## Band gap and electron affinity for films that contain tellurium

This page gathers band gap and electron affinity for 16 films that contain tellurium. None of these numbers are measured. They come from PBE calculations run in GPAW 26.7.0.

| crystal | crystal structure | film | band gap (eV) | electron affinity (eV) |
|---|---|---|---|---|
| ZnHgTeS(11-20) | R3m | 6.5 Å | 1.104 | 4.378 |
| CdSnTe3(11-20) | R3m | 8.7 Å | 0.756 | 4.035 |
| Zn4CdTe4S(100) | Imm2 | 4.3 Å | 2.506 | 2.980 |
| ZnHg2Te2Se(100) | I-4m2 | 4.5 Å | 1.180 | 4.016 |
| SrCdGeTe4(100) | P-42m | 12.6 Å | 0.613 | 4.802 |
| ScCoTe(110) | half-Heusler | 4.3 Å | 0.198 | 3.205 |
| CdHgTeSe(11-20) | P3m1 | 11.4 Å | 0.871 | 4.384 |
| Na2Te(110) | antifluorite | 15.5 Å | 2.043 | 2.639 |
| AgInTe2(11-20) | R3m | 9.3 Å | 0.556 | 4.451 |
| Tl2CdSnTe4(100) | I-42m | 13.0 Å | 0.824 | 4.505 |
| K2Te(111) | antifluorite | 14.3 Å | 2.070 | 1.453 |
| Cd2HgTe3(100) | I-4m2 | 4.7 Å | 1.540 | 3.768 |
| GeSnTeS(11-20) | R3m | 4.2 Å | 1.058 | 3.779 |
| Ba2Te3(110) | I4_1md | 4.7 Å | 1.234 | 3.042 |
| InAuTe2(11-20) | P3m1 | 4.6 Å | 1.599 | 3.780 |
| MgTe(10-10) | P6_3mc | 8.0 Å | 2.010 | 3.645 |

The electron affinity ranges from 1.453 eV for K2Te(111) up to 4.802 eV for SrCdGeTe4(100). Crystals with a larger electron affinity tend to have a smaller band gap, though not in every case. The tendency does not hold for ZnHgTeS(11-20) and ScCoTe(110). The electron affinity of ZnHgTeS(11-20) is 4.378 eV and that of ScCoTe(110) is 3.205 eV, but the band gap of ZnHgTeS(11-20) (1.104 eV) is larger than that of ScCoTe(110) (0.198 eV).